# Sheets that contain tin compared by layer spacing, mean nearest-neighbour distance and band gap

Calculations with PBE+D3 in CP2K 2026.2 gave the layer spacing, mean nearest-neighbour distance and band gap of the 10 sheets that contain tin in this table.

```
crystal	form	layer spacing (Å)	mean nearest-neighbour distance (Å)	band gap (eV)
BaSnF4	2 layers	10.8173	2.3695	3.54
ZnSnBr6	2 layers	6.2653	2.6473	1.70
SnSe2	4 layers	6.0692	2.7572	0.51
SnSeS	3 layers	6.0493	2.6666	0.72
Sn2Se3S	3 layers	6.0434	2.6977	0.64
SnS2	5 layers	5.8162	2.6109	1.19
SnO	4 layers	4.8575	2.2693	0.47
ZnSn3O4	2 layers	4.7950	2.1331	1.49
CuSnO2	3 layers	4.3005	2.0472	0.00
ZnSn2O3	2 layers	4.1039	2.1130	1.22
```

Where the layer spacing is larger, the mean nearest-neighbour distance tends to be larger as well. BaSnF4 and Sn2Se3S go against it. Although the layer spacing of BaSnF4 (10.8173 Å) is larger than that of Sn2Se3S (6.0434 Å), its mean nearest-neighbour distance (2.3695 Å) is smaller than the 2.6977 Å of Sn2Se3S.